For this exercise I calculated the elastic constant C11 and density of 15 crystals that contain iridium with SevenNet-0, running SevenNet, and collected the results in the table below.

| crystal | structure | C11 (GPa) | density (g/cm³) |
|---|---|---|---|
| Co3IrSi4 | R3 | 284.7 | 8.56 |
| Co2IrSi6 | I4/mmm | 174.4 | 6.39 |
| Co2RhIr | R-3m | 384.7 | 13.60 |
| Co3IrSi3Ge | R3 | 258.5 | 9.09 |
| Al5CuIr | P-6m2 | 153.5 | 6.12 |
| ScIrSi3 | I4mm | 136.5 | 6.61 |
| Mn3Al3Ir2 | P-6m2 | 221.7 | 8.43 |
| ZrVIrSi2 | I-4m2 | 193.9 | 8.35 |
| Ti2Al3IrRu4 | P4mm | 287.8 | 9.12 |
| InAgIr4O8 | F-43m | 113.0 | 10.04 |
| RhIr2Mo | P3m1 | 365.4 | 16.37 |
| ThIr2 | cubic Laves | 223.2 | 17.83 |
| TaAlCoIr | P4mm | 320.9 | 13.87 |
| AlIr | CsCl type | 258.1 | 13.24 |
| NbAlCoIr | P4mm | 315.1 | 11.09 |

As a rule, where the density is higher, the elastic constant C11 is higher too. Not every pair fits. The elastic constant C11 of ThIr2 is lower than that of NbAlCoIr (223.2 GPa against 315.1 GPa), although the density of ThIr2 is higher (17.83 g/cm³ against 11.09 g/cm³). The highest elastic constant C11 in the table belongs to Co2RhIr (384.7 GPa), the lowest to InAgIr4O8 (113.0 GPa). I split the table into the 6 crystals that contain cobalt and the remaining ones. Their mean elastic constants C11 are 289.7 GPa and 217.0 GPa.